Computed formation energy and mean nearest-neighbour distance of selected crystals that contain titanium

Listed here are 7 crystals that contain titanium together with their formation energy and mean nearest-neighbour distance. The values come from PBEsol calculations run in Quantum ESPRESSO 7.5.

```
crystal             formation energy (eV/atom)  mean nearest-neighbour distance (Å)
ZrTiO4 (Pmc2_1)                         -3.201                                1.894
Ti2NbWO8 (Immm)                         -2.696                                1.970
HfTiNbN3 (I4mm)                         -1.702                                2.124
NaLaTi2S6 (P4/mmm)                      -1.431                                2.524
HfTi3Si4 (Pmc2_1)                       -0.851                                2.485
Ti3Fe6Sn2C (P-3m1)                      -0.018                                2.291
HfTi (CsCl type)                         0.132                                2.906
```

The mean nearest-neighbour distance is largest for HfTi and smallest for ZrTiO4, with values of 2.906 Å and 1.894 Å. In most cases, a crystal whose mean nearest-neighbour distance is larger also has a higher formation energy. One exception is NaLaTi2S6. Its mean nearest-neighbour distance of 2.524 Å is larger than the 2.291 Å of Ti3Fe6Sn2C, but its formation energy, -1.431 eV/atom, is lower than that of Ti3Fe6Sn2C, -0.018 eV/atom.